This table holds calculated work function and density of states near the Fermi level for 10 films that contain phosphorus. The method is LDA, the program GPAW 26.7.0. All structures had first been relaxed, using PBE.

| crystal | crystal structure | film | work function (eV) | DOS within 0.2 eV of the Fermi level (states/eV per atom) |
|---|---|---|---|---|
| CuSnP2(110) | I-42d | 3.9 Å | 5.426 | 0.62 |
| Mo5P2C3(11-20) | – | 7 Å, P at the surface | 4.796 | 0.57 |
| NbPS(001) | Immm | 12.0 Å | 5.426 | 0.33 |
| CuSi2P3(11-20) | P3m1 | 5.6 Å | 5.147 | 0.45 |
| Ta2Nb2PN3(010) | – | 12 Å, P at the surface | 5.124 | 0.51 |
| Au2PbP2(110) | Cmcm | 6.4 Å | 4.813 | 0.37 |
| InP(10-10) | NiAs type | 13.4 Å | 5.478 | 0.51 |
| ScP(001) | rock salt | 10.6 Å | 4.653 | 0.14 |
| VP(11-20) | NiAs type | 11.0 Å | 4.759 | 0.90 |
| TaNbAsP(010) | Imm2 | 5.1 Å | 4.686 | 1.00 |

The density of states near the Fermi level ranges from 0.14 states/eV per atom for ScP(001) to 1.00 states/eV per atom for TaNbAsP(010). No clear link between density of states near the Fermi level and work function appears in these data.